### Calculated minimum direct gap, ionisation energy and electron affinity of films that contain oxygen

In what follows, 7 films that contain oxygen are compared by their minimum direct gap, ionisation energy and electron affinity, all calculated with PBEsol in Quantum ESPRESSO. The crystal structures had been relaxed with r2SCAN before these calculations.

| crystal | crystal structure | film | minimum direct gap (eV) | ionisation energy (eV) | electron affinity (eV) |
|---|---|---|---|---|---|
| TiO2(010) | Pbcn | 5.6 Å | 2.81 | 7.4 | 4.62 |
| SiO2(110) | C222_1 | 8.8 Å | 2.79 | 7.0 | 4.25 |
| Al2O3(100) | C2/m | 11.6 Å | 4.56 | 6.9 | 2.48 |
| HfSiO4(010) | Cmmm | 9.8 Å | 1.25 | 6.7 | 5.57 |
| NaCNO(11-20) | R3m | 3.5 Å | 5.08 | 6.6 | 1.65 |
| NaNO2(110) | Imm2 | 15.2 Å | 2.39 | 5.7 | 3.33 |
| Li2O(111) | antifluorite | 13.2 Å | 3.06 | 4.0 | 0.91 |

- At the top of the range in minimum direct gap stands NaCNO(11-20) with 5.08 eV, while HfSiO4(010), with 1.25 eV, sits at the bottom.
- A larger minimum direct gap is, for the most part, accompanied by a smaller electron affinity.
- For TiO2(010), the minimum direct gap of 2.81 eV exceeds the 2.39 eV of NaNO2(110), yet its electron affinity is larger, 4.62 eV against 3.33 eV, contrary to the trend.